The band gaps in this table belong to 9 crystals of three elements and result from calculations with G0W0@PBE in VASP. The structures come from an earlier relaxation with rev-vdW-DF2, not with the method used here. The formula alone fixes the mean atomic mass, so this column does not come from the calculations.

```
crystal            mean atomic mass (u)  band gap (eV)
Pb2SeS (P4/nmm)                   131.4          0.603
MoTeSe (P6_3mc)                   100.8          0.962
SnPb3O4 (I4mm)                    100.5          1.329
Sc2Ge2Se5 (P-3m1)                  70.0          1.087
BaSn3O4 (Cm)                       69.7          1.179
Sc2Ge2S5 (P-3m1)                   43.9          1.256
Cd3H4O5 (P-3m1)                    35.1          1.903
Sc2Ge2O5 (P-3m1)                   35.0          1.431
B3PN2 (Cm)                         15.2          1.654
```

Of all entries, Cd3H4O5 shows the largest band gap (1.903 eV) and Pb2SeS the smallest (0.603 eV). As the band gap rises, the mean atomic mass tends to fall. SnPb3O4 and BaSn3O4 go against the tendency. The band gap of SnPb3O4 is larger (1.329 eV, compared with 1.179 eV), and still its mean atomic mass is higher: 100.5 u compared with 69.7 u. Averaged over the 3 crystals that contain selenium, the band gap comes to 0.884 eV. The other crystals give a mean of 1.459 eV. Go down the group in Sc2Ge2O5 1.431 eV, Sc2Ge2S5 1.256 eV, Sc2Ge2Se5 1.087 eV, and the band gap decreases each time.